Listed below are 8 hydrogen interstitials in crystals that contain silicon with their defect formation energy and maximum shift of a host atom, all calculated with MACE-MPA-0 in MACE.

| crystal | crystal structure | defect | defect formation energy (eV) | max. shift of a host atom (Å) |
|---|---|---|---|---|
| WSi2 | I4/mmm | H interstitial, cell of 28 atoms | 1.251 | 0.15 |
| SiGe | zinc blende | H interstitial, cell of 33 atoms | 0.908 | 0.21 |
| Si | I4_1/amd | H interstitial, +1% biaxial strain in the (001) plane, cell of 33 atoms | 1.130 | 0.44 |
| CoNiSi4 | R-3m | H interstitial, cell of 25 atoms | 1.135 | 0.18 |
| SiC | zinc blende | H interstitial, cell of 55 atoms | 1.830 | 0.15 |
| TaSi2 | P6_422 | H interstitial, cell of 28 atoms | 0.919 | 0.14 |
| LaMg4Si3 | P4/mmm | H interstitial, cell of 33 atoms | 0.118 | 0.23 |
| Si5GeN8 | Pm | H interstitial, cell of 29 atoms | 0.125 | 0.13 |

Between maximum shift of a host atom and defect formation energy, the table shows no evident link. Among all entries, the H interstitial in Si shows the largest maximum shift of a host atom (0.44 Å) and the H interstitial in Si5GeN8 the smallest (0.13 Å). Defect energies here are for neutral defects, with atoms exchanged with the pure elements.